The table below lists the c-axis Drude plasma energy, c-axis product of resistivity and mean free path and lattice parameter a of 6 crystals of the WC type, calculated with PBEsol in ABINIT 10.8.3. The mean atomic mass column is derived from the formula of each crystal, not calculated.

| crystal | c-axis Drude plasma energy (eV) | mean atomic mass (u) | c-axis product of resistivity and mean free path (×10⁻¹⁶ Ω m²) | a (Å) |
|---|---|---|---|---|
| WN | 8.952 | 98.92 | 4.8 | 2.84 |
| LiPt | 3.408 | 101.01 | 29.9 | 2.72 |
| LiAg | 6.779 | 57.41 | 10.8 | 2.87 |
| MoC | 3.950 | 53.98 | 18.5 | 2.89 |
| VN | 1.644 | 32.47 | 57.9 | 2.71 |
| LiPd | 3.451 | 56.68 | 32.3 | 2.74 |

In general, the larger the c-axis product of resistivity and mean free path, the lower the c-axis Drude plasma energy, although the trend is not strict. An exception: LiPd has a larger c-axis product of resistivity and mean free path than LiPt (32.3 ×10⁻¹⁶ Ω m² and 29.9 ×10⁻¹⁶ Ω m²), but the c-axis Drude plasma energy of LiPd, 3.451 eV, is higher than that of LiPt, 3.408 eV.